# Calculated effective electron mass, band gap and effective hole mass for crystals that contain tin

Calculated effective electron mass, band gap and effective hole mass of 7 crystals that contain tin. Method PW91, program GPAW 26.7.0. Structures were relaxed beforehand with PBE. Mean atomic mass: from the formula, not from the calculations.

```
crystal,structure,electron mass (mₑ),band gap (eV),hole mass (mₑ),mean atomic mass (u)
SnSiO4,C222_1,0.667,3.0,3.7,35.1
HfSnS4,Pc,0.529,0.4,0.6,70.9
BaLi2SnSe4,I-42m,0.469,1.6,0.8,73.2
Hf2SiSnO8,Cmm2,0.443,2.8,2.0,52.6
TiPt2SnS8,C2/m,0.398,0.4,0.9,67.8
GeSnO3,Amm2,0.357,1.0,1.8,47.9
MgCdSn2O6,R3,0.222,1.6,2.4,47.0
```

- Averaged over the 4 crystals that contain oxygen, band gap is 2.1 eV. The remaining crystals average 0.8 eV.
- Band gap and effective hole mass tend to rise together in this table.
- An exception is BaLi2SnSe4: its band gap is larger than that of GeSnO3 (1.6 eV against 1.0 eV), yet its effective hole mass is smaller (0.8 mₑ against 1.8 mₑ).